# Crystals that contain zinc: density of states near the Fermi level and maximum atomic spin moment

This table lists the density of states near the Fermi level and maximum atomic spin moment of 9 crystals that contain zinc. All values were calculated with LDA (VWN) in FLEUR. The structures used here are not relaxed with the same method. They were relaxed earlier with PBEsol.

| crystal | structure | DOS within 0.2 eV of the Fermi level (states/eV per atom) | max. spin moment of an atom (μB) |
|---|---|---|---|
| MnZn2Au | P4/mmm | 0.463 | 2.666 |
| MnZn3 | Cu3Au type | 0.556 | 2.349 |
| EuZnSn | Immm | 0.973 | 6.714 |
| MnZn | CsCl type | 0.605 | 2.690 |
| EuZnGe | Immm | 1.283 | 6.671 |
| EuZnSi | Immm | 1.311 | 6.647 |
| LaMnZn2 | P4/mmm | 0.813 | 3.202 |
| ZnCo3NiCu3 | P-6m2 | 0.871 | 1.461 |
| Zn2CoAu | P4/mmm | 0.484 | 0.000 |

EuZnSn has the largest maximum atomic spin moment in the table, at 6.714 μB. The smallest maximum atomic spin moment belongs to Zn2CoAu, at 0.000 μB. As a rule, the maximum atomic spin moment is larger where the density of states near the Fermi level is higher. This is a tendency, not a strict law. EuZnSi and EuZnSn go against this tendency. EuZnSi has the higher density of states near the Fermi level of the two (1.311 states/eV per atom against 0.973 states/eV per atom), yet its maximum atomic spin moment (6.647 μB) is smaller than that of EuZnSn (6.714 μB). The maximum atomic spin moment increases steadily as one element moves down its group of the periodic table: EuZnSi 6.647 μB, EuZnGe 6.671 μB, EuZnSn 6.714 μB. Averaging the maximum atomic spin moment over the 3 crystals that contain europium gives 6.677 μB. The same average over the other crystals gives 2.061 μB.